Calculated distance to the site's neighbours and change in volume per atom across point defects in crystals that contain iodine

We computed distance to the site's neighbours and change in volume per atom with PBE in VASP for 18 point defects in crystals that contain iodine, and the table gives the results.

| crystal | crystal structure | defect | mean distance to neighbours (Å) | change in volume (%) |
|---|---|---|---|---|
| LiGaAsI | R3m | 14.3% Cd | 2.834 | 3.10 |
| MgI2O6 | P2_1 | 8.33% F | 1.986 | 2.46 |
| MgCuPI | Pmm2 | 12.5% Te | 2.706 | 2.19 |
| Hg2PI | R3m | 14.3% Se | 2.806 | 1.58 |
| AgIO4 | I-42m | 12.5% Te, −1% biaxial strain in the (001) plane | 1.859 | 1.34 |
| Na3ICl2 | P-3m1 | Te-doped, +2.4% biaxial strain in the (0001) plane, cell of 24 atoms | 3.209 | 1.10 |
| BaI2 | Pnma | 6.25% Se | 3.241 | 0.86 |
| AlCuAsI | I2_12_12_1 | 25% S | 2.334 | 0.64 |
| MgHf2IN3 | P4/mmm | Cu-doped, cell of 28 atoms | 2.314 | 0.61 |
| Zr2Fe2AsI | R3m | Ge-doped, cell of 24 atoms | 2.780 | 0.36 |
| KI | rock salt | Te-doped, cell of 32 atoms | 3.621 | 0.22 |
| Cs2SnI4Br2 | I4/mmm | Cl-doped, cell of 36 atoms | 2.505 | -0.35 |
| Li4IN | R-3m | 6.25% Ni | 1.780 | -0.67 |
| LiI | NiAs type | S-doped, cell of 48 atoms | 2.443 | -1.36 |
| Cs2SnI3Br3 | Fmm2 | 16.7% S | 2.411 | -2.05 |
| In2IBr | Amm2 | Se-doped, cell of 24 atoms | 2.785 | -3.06 |
| Sr2H3I | P-3m1 | Se-doped, cell of 24 atoms | 3.738 | -3.12 |
| Li4PbSe2I2 | P4/mmm | S-doped, cell of 36 atoms | 2.591 | -4.13 |

At one end of the change in volume per atom range we find LiGaAsI with 14.3% Cd with 3.10 %, and at the other end S-doped Li4PbSe2I2 with -4.13 %. In this table, the distance to the site's neighbours and the change in volume per atom show no clear relation to each other. With distances to the site's neighbours of 2.780 Å and 2.785 Å, Ge-doped Zr2Fe2AsI and Se-doped In2IBr are almost alike in this respect, yet their changes in volume per atom differ clearly (0.36 % and -3.06 %).